Density of states near the Fermi level, density and volume per atom of crystals of two elements

Here are density of states near the Fermi level, density and volume per atom for 14 crystals of two elements. Every value was calculated with AM05+SOC, using VASP.

```
crystal  structure  DOS within 0.2 eV of the Fermi level (states/eV per atom)  density (g/cm³)  volume per atom (Å³)
RuSi     CsCl type                                                        0.1             8.74                  12.3
NaIn         Fd-3m                                                        0.2             4.62                  24.8
HfS      NiAs type                                                        0.3            10.69                  16.4
AlIr     CsCl type                                                        0.3            13.65                  13.3
NaAu         Fd-3m                                                        0.3             9.43                  19.4
TaN      rock salt                                                        0.4            15.47                  10.5
AlNi     CsCl type                                                        0.4             6.07                  11.7
Ta3Ru        Fm-3m                                                        0.5            16.44                  16.3
TiS      NiAs type                                                        0.6             4.66                  14.2
NbS      NiAs type                                                        0.7             6.81                  15.2
TaP      rock salt                                                        0.7            11.22                  15.7
TaAs     rock salt                                                        0.8            12.07                  17.6
Ta3Mo        Fm-3m                                                        1.1            15.73                  16.9
Ta3Nb        Fm-3m                                                        1.4            15.04                  17.5
```

In this table, density of states near the Fermi level and volume per atom don't appear to be related in any clear way. For TaN the volume per atom is 10.5 Å³, the smallest in the set, whereas NaIn reaches 24.8 Å³, the largest.